# Table of formation energy and volume per atom for crystals of space group R3m that contain tin

Listed here are formation energy and volume per atom for 11 crystals of space group R3m that contain tin. The values were obtained from calculations with MACE-MPA-0 in MACE 0.3.16. It is not shown by these calculations whether all of the crystals can be made. Some are known only on paper.

```
crystal      formation energy (eV/atom)  volume per atom (Å³)
MgSnCS                            0.242                  20.8
Si6SnC                            0.233                  18.9
Si7Sn3                            0.140                  24.7
NiCu2Ag3Sn2                       0.113                  16.8
Si4Ge5Sn                          0.060                  23.1
SnPbTeSe                         -0.433                  31.7
Li4Au2SnPb                       -0.466                  18.1
TiSnPb2O6                        -1.988                  13.5
ZrSnPb2O6                        -2.073                  14.8
HfSnPb2O6                        -2.140                  14.5
SrTiSnPbO6                       -2.407                  13.2
```

The largest volume per atom in the table is found for SnPbTeSe (31.7 Å³), the smallest for SrTiSnPbO6 (13.2 Å³). Where the formation energy is higher, the volume per atom is usually larger too. An exception is seen for Si6SnC and SnPbTeSe: Si6SnC has the higher formation energy of the two (0.233 eV/atom against -0.433 eV/atom), yet its volume per atom is smaller (18.9 Å³ against 31.7 Å³). A second departure is seen between MgSnCS and Si7Sn3. The formation energy is higher for MgSnCS (0.242 eV/atom) than for Si7Sn3 (0.140 eV/atom), whereas the volume per atom is smaller for MgSnCS (20.8 Å³) than for Si7Sn3 (24.7 Å³). No monotonic trend in volume per atom is found down the group in the series TiSnPb2O6 13.5 Å³, ZrSnPb2O6 14.8 Å³, HfSnPb2O6 14.5 Å³, in which only one element is varied. Averaged over the 4 crystals that contain oxygen, the volume per atom is 14.0 Å³. The remaining crystals average 22.0 Å³.